**Results for crystals of three elements: calculated density of states near the Fermi level and maximum atomic spin moment**

Listed below are the density of states near the Fermi level and maximum atomic spin moment of 14 crystals of three elements, as obtained from calculations at the vdW-DF level with SIESTA. Structural relaxation was carried out beforehand with a different method, PBEsol.

| crystal | structure | DOS within 0.2 eV of the Fermi level (states/eV per atom) | max. spin moment of an atom (μB) |
|---|---|---|---|
| CoNi2Cu2 | R3m | 0.942 | 1.55 |
| CoNiGe | P3m1 | 0.777 | 0.19 |
| Co3Ni4Cu3 | P3m1 | 0.918 | 1.64 |
| FeCo2Ni3 | P4mm | 1.069 | 2.53 |
| TiVO4 | Cmmm | 0.473 | 0.93 |
| Fe2CoNi2 | R3m | 1.101 | 2.42 |
| VSO | Pmn2_1 | 0.462 | 0.91 |
| Co2Cu2Ag | R-3m | 0.550 | 1.59 |
| Fe6CoNi | Amm2 | 0.942 | 2.53 |
| CoNi2Pd2 | R3m | 1.317 | 1.77 |
| Co2NiPd | P2_1/m | 0.952 | 1.72 |
| FeNi3Pd2 | P4mm | 1.330 | 2.82 |
| TaVO4 | Cmmm | 0.504 | 1.71 |
| AlCo2Ni | P2_1/m | 0.881 | 1.28 |

On the whole, a larger maximum atomic spin moment is accompanied by a higher density of states near the Fermi level. One departure from the trend concerns TaVO4 and CoNi2Cu2. With 1.71 μB against 1.55 μB, TaVO4 has the larger maximum atomic spin moment, but its density of states near the Fermi level (0.504 states/eV per atom) is lower than that of CoNi2Cu2 (0.942 states/eV per atom). The tendency is also not borne out by Fe6CoNi and CoNi2Pd2. In this case the crystal with the larger maximum atomic spin moment, Fe6CoNi at 2.53 μB versus 1.77 μB, has the lower density of states near the Fermi level, 0.942 states/eV per atom against 1.317 states/eV per atom. Taking separately the 10 crystals that contain nickel, one finds a mean density of states near the Fermi level of 1.023 states/eV per atom for them and of 0.497 states/eV per atom for the rest. FeNi3Pd2 shows the highest density of states near the Fermi level in the set, 1.330 states/eV per atom, while the lowest density of states near the Fermi level, 0.462 states/eV per atom, is found for VSO. Although Co2NiPd and TaVO4 are close in maximum atomic spin moment, at 1.72 μB and 1.71 μB, their density of states near the Fermi level differs markedly, being 0.952 states/eV per atom and 0.504 states/eV per atom respectively.